The table lists the distance to the site's neighbours, substitution energy and change in volume per atom of 10 carbon-doped crystals that contain boron, calculated with PBEsol in Quantum ESPRESSO.

\begin{tabular}{lrrrrr}
\hline
crystal & crystal structure & defect & mean distance to neighbours (Å) & substitution energy (eV) & change in volume (\%) \\
\hline
LaB6 & Pm-3m & C-doped, cell of 28 atoms & 1.6758 & 1.36 & -1.22 \\
SiB3 & Imma & C-doped, cell of 32 atoms & 1.7683 & 1.79 & -0.91 \\
CrB & Cmcm & C-doped, cell of 24 atoms & 1.7240 & 1.45 & -0.64 \\
VB2 & P6/mmm & C-doped, cell of 24 atoms & 1.6704 & 2.04 & -0.59 \\
Fe23B6 & Fm-3m & C-doped, cell of 29 atoms & 2.0520 & 0.80 & -0.54 \\
Li3Zr2Ir3B & R3m & C-doped, cell of 36 atoms & 2.0541 & 0.90 & -0.51 \\
Ca3BN3 & P4/mmm & C-doped, cell of 28 atoms & 1.4267 & 3.30 & -0.03 \\
BN & zinc blende & C-doped, cell of 54 atoms & 1.5748 & 4.69 & 0.55 \\
LaBN2 & P-1 & C-doped, cell of 24 atoms & 1.5119 & 4.18 & 0.80 \\
Al3B5N8 & Cm & C-doped, cell of 32 atoms & 1.5854 & 4.31 & 0.89 \\
\hline
\end{tabular}

The substitution energy ranges from 0.80 eV for C-doped Fe23B6 to 4.69 eV for C-doped BN. The table shows a tendency for the distance to the site's neighbours to decrease as the substitution energy increases. C-doped SiB3 and C-doped LaB6 go against this tendency: C-doped SiB3 has the higher substitution energy (1.79 eV against 1.36 eV), yet its distance to the site's neighbours is larger (1.7683 Å against 1.6758 Å). Likewise, C-doped BN shows a higher substitution energy than C-doped Ca3BN3 (4.69 eV versus 3.30 eV) and still has a distance to the site's neighbours (1.5748 Å) that is larger than that of C-doped Ca3BN3 (1.4267 Å). We split the table: the 4 crystals that contain nitrogen average 4.12 eV in substitution energy, the others 1.39 eV.